Calculated values of the mean nearest-neighbour distance, degree of spin polarisation near the Fermi level and density follow for 12 crystals that contain copper. The method is PBE, and the program is GPAW.

```
crystal	structure	mean nearest-neighbour distance (Å)	degree of spin polarisation (%)	density (g/cm³)
Al3CoCuRu	Amm2	2.524	5.4	6.520
Ti2AlCu	P4/mmm	2.756	12.6	5.050
Mn3CuAu2Sn2	Amm2	2.781	34.2	10.545
CoCuAgIr	P3m1	2.594	36.8	12.503
Fe2NiCu	P3m1	2.510	53.1	8.293
AlCo2Cu	P3m1	2.496	56.6	7.130
Co5Cu3	P-6m2	2.485	59.3	8.877
CoCu	Cmmm	2.452	66.2	8.748
Co3Cu	C2/m	2.477	68.0	8.892
Co2Cu	P4/mmm	2.384	80.3	7.285
ZnCuPb2O6	R3	2.083	87.6	8.421
Cs2CuF4	I4/mmm	2.328	99.5	4.813
```

A larger mean nearest-neighbour distance generally goes with a lower degree of spin polarisation near the Fermi level. Compare Mn3CuAu2Sn2 with Al3CoCuRu: the mean nearest-neighbour distance is 2.781 Å and 2.524 Å, so Mn3CuAu2Sn2 has the larger mean nearest-neighbour distance. The degree of spin polarisation near the Fermi level of Mn3CuAu2Sn2 (34.2 %) is nevertheless higher than that of Al3CoCuRu (5.4 %). Mean degree of spin polarisation near the Fermi level: 24.9 % for the 3 crystals that contain aluminium, 65.0 % for the rest. In the table, Cs2CuF4 has the highest degree of spin polarisation near the Fermi level, at 99.5 %, and Al3CoCuRu has the lowest degree of spin polarisation near the Fermi level, at 5.4 %.